The following table contains calculated surface energy, mean nearest-neighbour distance and density of states near the Fermi level for 12 films with (001) faces. The calculations were done with PBE in SIESTA.

```json
[
  {"crystal": "MgZn(001)", "crystal structure": "C2/m", "film": "18.4 Å", "surface energy (J/m²)": 1.0, "mean nearest-neighbour distance (Å)": 2.765, "DOS within 0.2 eV of the Fermi level (states/eV per atom)": 0.3},
  {"crystal": "TiN(001)", "crystal structure": "rock salt", "film": "19.1 Å", "surface energy (J/m²)": 1.4, "mean nearest-neighbour distance (Å)": 2.091, "DOS within 0.2 eV of the Fermi level (states/eV per atom)": 0.4},
  {"crystal": "In2Ni3Bi2(001)", "crystal structure": "C2/m", "film": "10.5 Å", "surface energy (J/m²)": 0.7, "mean nearest-neighbour distance (Å)": 2.624, "DOS within 0.2 eV of the Fermi level (states/eV per atom)": 0.5},
  {"crystal": "Ni3Sn2Sb2(001)", "crystal structure": "C2/m", "film": "10.4 Å", "surface energy (J/m²)": 0.8, "mean nearest-neighbour distance (Å)": 2.594, "DOS within 0.2 eV of the Fermi level (states/eV per atom)": 0.6},
  {"crystal": "Al4Ni3(001)", "crystal structure": "C2/m", "film": "9.0 Å", "surface energy (J/m²)": 1.5, "mean nearest-neighbour distance (Å)": 2.411, "DOS within 0.2 eV of the Fermi level (states/eV per atom)": 0.6},
  {"crystal": "NiSi(001)", "crystal structure": "Pnma", "film": "5.5 Å", "surface energy (J/m²)": 2.0, "mean nearest-neighbour distance (Å)": 2.274, "DOS within 0.2 eV of the Fermi level (states/eV per atom)": 0.6},
  {"crystal": "IrO2(001)", "crystal structure": "rutile", "film": "9.5 Å", "surface energy (J/m²)": 2.5, "mean nearest-neighbour distance (Å)": 1.941, "DOS within 0.2 eV of the Fermi level (states/eV per atom)": 0.7},
  {"crystal": "TiB(001)", "crystal structure": "Pnma", "film": "11.3 Å", "surface energy (J/m²)": 3.3, "mean nearest-neighbour distance (Å)": 2.048, "DOS within 0.2 eV of the Fermi level (states/eV per atom)": 0.7},
  {"crystal": "Ni4W(001)", "crystal structure": "I4/m", "film": "7.1 Å", "surface energy (J/m²)": 3.1, "mean nearest-neighbour distance (Å)": 2.461, "DOS within 0.2 eV of the Fermi level (states/eV per atom)": 1.0},
  {"crystal": "AuPt3(001)", "crystal structure": "C2/c", "film": "6.9 Å", "surface energy (J/m²)": 1.6, "mean nearest-neighbour distance (Å)": 2.754, "DOS within 0.2 eV of the Fermi level (states/eV per atom)": 1.6},
  {"crystal": "W(001)", "crystal structure": "bcc", "film": "4.8 Å", "surface energy (J/m²)": 4.4, "mean nearest-neighbour distance (Å)": 2.699, "DOS within 0.2 eV of the Fermi level (states/eV per atom)": 2.0},
  {"crystal": "W2Mo(001)", "crystal structure": "I4/mmm", "film": "4.7 Å", "surface energy (J/m²)": 4.4, "mean nearest-neighbour distance (Å)": 2.674, "DOS within 0.2 eV of the Fermi level (states/eV per atom)": 2.0}
]
```

The 3 crystals that contain tungsten have a mean density of states near the Fermi level of 1.7 states/eV per atom, compared with 0.7 states/eV per atom for the others. In general, the surface energy is higher where the density of states near the Fermi level is higher, though not in every case. The tendency does not hold for AuPt3(001) and TiB(001). The density of states near the Fermi level of AuPt3(001) is higher (1.6 states/eV per atom, against 0.7 states/eV per atom for TiB(001)). Its surface energy is lower (1.6 J/m², against 3.3 J/m²).